This table brings together 9 films with (100) faces and their electron affinity, minimum direct gap, surface energy and ionisation energy. The numbers come from PBE calculations run in VASP.

```json
[
  {"crystal": "Ga2In3As5(100)", "crystal structure": "I-4m2", "film": "8.5 Å", "electron affinity (eV)": 4.06, "minimum direct gap (eV)": 0.79, "surface energy (J/m²)": 0.47, "ionisation energy (eV)": 4.85},
  {"crystal": "Pd2TeSe3(100)", "crystal structure": "P2_1", "film": "18.2 Å", "electron affinity (eV)": 4.26, "minimum direct gap (eV)": 0.52, "surface energy (J/m²)": 0.36, "ionisation energy (eV)": 4.73},
  {"crystal": "LaLuO3(100)", "crystal structure": "Pnma", "film": "9.0 Å", "electron affinity (eV)": 2.21, "minimum direct gap (eV)": 3.17, "surface energy (J/m²)": 1.02, "ionisation energy (eV)": 5.34},
  {"crystal": "TaNbO5(100)", "crystal structure": "Pmn2_1", "film": "5.8 Å", "electron affinity (eV)": 3.88, "minimum direct gap (eV)": 2.52, "surface energy (J/m²)": 0.61, "ionisation energy (eV)": 6.18},
  {"crystal": "AlGa2SbAs2(100)", "crystal structure": "Imm2", "film": "8.4 Å", "electron affinity (eV)": 4.08, "minimum direct gap (eV)": 0.71, "surface energy (J/m²)": 0.54, "ionisation energy (eV)": 4.79},
  {"crystal": "TiWO5(100)", "crystal structure": "Pmn2_1", "film": "9.5 Å", "electron affinity (eV)": 5.37, "minimum direct gap (eV)": 1.60, "surface energy (J/m²)": 0.69, "ionisation energy (eV)": 6.58},
  {"crystal": "Ga5AsP4(100)", "crystal structure": "Imm2", "film": "3.9 Å", "electron affinity (eV)": 3.65, "minimum direct gap (eV)": 1.85, "surface energy (J/m²)": 0.54, "ionisation energy (eV)": 5.51},
  {"crystal": "Tl2CdSnTe4(100)", "crystal structure": "I-42m", "film": "13.0 Å", "electron affinity (eV)": 4.50, "minimum direct gap (eV)": 0.93, "surface energy (J/m²)": 0.11, "ionisation energy (eV)": 5.34},
  {"crystal": "SnPbTeS(100)", "crystal structure": "Pmmn", "film": "8.7 Å", "electron affinity (eV)": 3.70, "minimum direct gap (eV)": 0.46, "surface energy (J/m²)": 0.18, "ionisation energy (eV)": 4.15}
]
```

On the whole, crystals with a larger minimum direct gap also have a higher surface energy, though not every pair follows this. Tl2CdSnTe4(100) goes against this: its minimum direct gap is larger than that of Pd2TeSe3(100) (0.93 eV against 0.52 eV), yet its surface energy is lower (0.11 J/m² against 0.36 J/m²). Of all the crystals in the table, LaLuO3(100) has the highest surface energy at 1.02 J/m², while Tl2CdSnTe4(100) has the lowest surface energy at 0.11 J/m².